Calculated lattice parameter c, band gap and mean nearest-neighbour distance for 8 crystals of space group P4/nbm. Method: PBE. Code: CP2K.

| crystal | c (Å) | band gap (eV) | mean nearest-neighbour distance (Å) |
|---|---|---|---|
| PtBi4 | 6.45 | 0.0 | 2.970 |
| ZrTiSe4 | 6.35 | 0.0 | 2.549 |
| ZrTiS4 | 6.01 | 0.3 | 2.400 |
| ZrTiO4 | 4.91 | 2.8 | 1.931 |
| HfTiO4 | 4.89 | 2.9 | 1.929 |
| Na2SrV4O12 | 5.07 | 3.0 | 1.830 |
| Na2CaV4O12 | 5.04 | 2.8 | 1.821 |
| ZrSiO4 | 4.55 | 3.3 | 1.770 |

Largest value of mean nearest-neighbour distance is for PtBi4 (2.970 Å). Smallest is for ZrSiO4 (1.770 Å). Where the mean nearest-neighbour distance is larger, the band gap is mostly smaller. One case that does not fit: HfTiO4 against Na2CaV4O12. The mean nearest-neighbour distance of HfTiO4 is larger (1.929 Å against 1.821 Å). Its band gap is larger (2.9 eV against 2.8 eV). With PBE, calculated band gaps usually fall below measured ones.